Listed below are the surface energy and work function of 12 films that contain silicon, each computed at the LDA level with Quantum ESPRESSO 7.5.

```
crystal         crystal structure    film  surface energy (J/m²)  work function (eV)
TiMoSi4(110)                 F222   6.0 Å                    2.7                4.50
MnCo2Si(110)              Heusler   5.8 Å                    2.6                5.08
WMoSi4(110)                P4/mmm   4.5 Å                    2.5                4.66
WMo2Si6(001)                 C222  13.1 Å                    2.3                4.47
PtIrSi2(100)               Pmn2_1   7.1 Å                    2.3                5.14
ZrSiS(100)                 P4/nmm   5.3 Å                    2.1                4.61
CoNiSi4(11-20)               R-3m   5.6 Å                    2.0                5.10
NiPtSi2(100)               Pmn2_1   5.2 Å                    1.9                4.94
TiSiGe(010)                  Fdd2   4.3 Å                    1.9                4.39
TiTaSi4(010)               P2_1/m   5.3 Å                    1.8                4.76
HfTiSi3Ge(100)                 C2   4.3 Å                    1.8                4.32
TaSi(0001)               P6_3/mmc  19.7 Å                    1.6                4.84
```

The data gave no indication that the work function and the surface energy were related. Averaged over the 4 crystals that contain titanium, the work function was 4.49 eV, whereas the average over the rest was 4.86 eV. Of the crystals in the table, PtIrSi2(100) had the largest work function (5.14 eV) and HfTiSi3Ge(100) the smallest work function (4.32 eV). With 5.08 eV and 5.10 eV, MnCo2Si(110) and CoNiSi4(11-20) hardly differed in work function. Their surface energy, however, was 2.6 J/m² and 2.0 J/m².